To get a feel for how such data can be read, we start from a table of 13 single layers that contain selenium. Their density of states near the Fermi level and mean nearest-neighbour distance were calculated with PBE in CP2K.

| crystal | DOS within 0.2 eV of the Fermi level (states/eV per atom) | mean nearest-neighbour distance (Å) |
|---|---|---|
| Ta4TeSe | 0.727 | 2.821 |
| ReMoSeS3 | 0.548 | 2.416 |
| TiWSe4 | 0.527 | 2.557 |
| GeSnPbSe4 | 0.403 | 2.777 |
| Ta4PSe | 0.391 | 2.672 |
| HgSnSe2 | 0.388 | 2.857 |
| Hf3NbSe8 | 0.382 | 2.659 |
| NbW2SeS5 | 0.378 | 2.437 |
| VTeSe | 0.353 | 2.592 |
| TaW2SeS5 | 0.349 | 2.438 |
| MoTeSe | 0.312 | 2.621 |
| TiSnSe4 | 0.235 | 2.621 |
| NbSn3Se4S4 | 0.171 | 2.600 |

Of all the crystals listed, HgSnSe2 has the largest mean nearest-neighbour distance (2.857 Å) and ReMoSeS3 the smallest (2.416 Å). It is worth checking whether the density of states near the Fermi level and the mean nearest-neighbour distance are related, but in this table there is no clear connection between them.